**Computed band gap and mean nearest-neighbour distance for crystals that contain lutetium**

Each row is one of 20 crystals that contain lutetium, and the columns give its band gap and mean nearest-neighbour distance as calculated with r2SCAN using VASP.

| crystal | structure | band gap (eV) | mean nearest-neighbour distance (Å) |
|---|---|---|---|
| LuAl3 | Cu3Au type | 0.00 | 2.95 |
| LaLu5Sc2O12 | Cm | 4.26 | 2.13 |
| LuNi2Ge2 | I4/mmm | 0.00 | 2.47 |
| Lu2Se3 | R-3c | 2.40 | 2.78 |
| LuTaPb2O6 | P4/mmm | 1.46 | 2.18 |
| LuY | P-6m2 | 0.00 | 3.46 |
| CsLuS2 | R-3m | 2.43 | 2.91 |
| LuY2Cd3 | P-3m1 | 0.00 | 3.19 |
| Lu2YScO6 | R3 | 4.66 | 2.15 |
| LuInPt | P-62m | 0.00 | 2.84 |
| LuAl2BiO6 | R3 | 3.51 | 1.97 |
| Lu5Sc3Te | P-62m | 0.00 | 3.17 |
| Lu2Ga8Co | P4/mmm | 0.00 | 2.70 |
| Lu4Sb2AsP | P2/m | 0.00 | 2.87 |
| LuScO3 | P2_1/m | 4.41 | 2.10 |
| LaLuAl2O6 | Fm-3m | 3.79 | 2.02 |
| LuRh3B | Pm-3m | 0.00 | 2.25 |
| LuTaO4 | Immm | 3.49 | 2.00 |
| La2LuAlO6 | P4/mmm | 1.63 | 2.10 |
| LuPt5 | P6/mmm | 0.00 | 2.72 |

LuY has the largest mean nearest-neighbour distance, 3.46 Å, and LuAl2BiO6 the smallest, 1.97 Å. There is a clear tendency in the table. Crystals whose band gap is larger usually have a mean nearest-neighbour distance that is smaller. Not every pair follows this. For CsLuS2 and LuRh3B the band gap is 2.43 eV and 0.00 eV, and the mean nearest-neighbour distance is 2.91 Å and 2.25 Å, so CsLuS2 has the larger band gap but the larger mean nearest-neighbour distance.